### Values of surface energy, mean nearest-neighbour distance, density of states near the Fermi level and work function for films with (10-10) faces

Here 7 films with (10-10) faces are listed with surface energy, mean nearest-neighbour distance, density of states near the Fermi level and work function. These values were calculated in Quantum ESPRESSO with PBEsol.

```
crystal         crystal structure    film  surface energy (J/m²)  mean nearest-neighbour distance (Å)  DOS within 0.2 eV of the Fermi level (states/eV per atom)  work function (eV)
Ti2O(10-10)             CdI2 type  15.3 Å                  2.886                               2.0718                                                       0.92                3.70
Ti2CrN3(10-10)              P-3m1   7.7 Å                  2.795                               1.9238                                                       0.43                3.70
VMoC2(10-10)                 R-3m   3.5 Å                  2.718                               2.0110                                                       0.77                4.33
NbSiC2(10-10)              P6_3mc  11.1 Å                  1.653                               1.9085                                                       0.26                4.24
AuPd(10-10)                  R-3m   5.7 Å                  1.622                               2.7256                                                       0.99                5.28
AlCu(10-10)                  R-3m   4.8 Å                  1.187                               2.4609                                                       0.38                4.49
CrPdSb2(10-10)              P-3m1   3.5 Å                  0.855                               2.6461                                                       0.66                4.82
```

A larger work function mostly goes with a lower surface energy. This is a tendency, not a strict rule. Compare VMoC2(10-10) with NbSiC2(10-10). The work function of VMoC2(10-10) is larger: 4.33 eV against 4.24 eV. The surface energy of VMoC2(10-10) is higher: 2.718 J/m² against 1.653 J/m².